**Crystals of space group P3m1 and their calculated minimum direct gaps**

For 6 crystals of space group P3m1, the minimum direct gaps were obtained from AM05 calculations in SIESTA 5.4.2 and are collected in the following table. The structures used here were obtained from a preceding relaxation with PBE. The mean atomic mass was obtained from the formula and not from the calculations.

```
crystal    minimum direct gap (eV)  mean atomic mass (u)
Cd4SeS3                       0.88                 78.10
ZrSiC2                        1.05                 35.83
ZnCd2Te3                      0.66                112.17
ScAlInN3                      1.49                 38.13
MgZnCd2O4                     0.40                 47.31
Zn3GeO4                       1.08                 41.60
```

In most cases, the mean atomic mass is lower where the minimum direct gap is larger. This tendency does not hold for Cd4SeS3 and MgZnCd2O4. Although Cd4SeS3 has the larger minimum direct gap of the two (0.88 eV against 0.40 eV), its mean atomic mass, 78.10 u, is higher than that of MgZnCd2O4, 47.31 u. When the crystals are grouped, the 3 that contain cadmium show a mean minimum direct gap of 0.65 eV, while the remainder show 1.21 eV. Among the crystals considered, ScAlInN3 has the largest minimum direct gap, at 1.49 eV, while the smallest minimum direct gap, 0.40 eV, is obtained for MgZnCd2O4.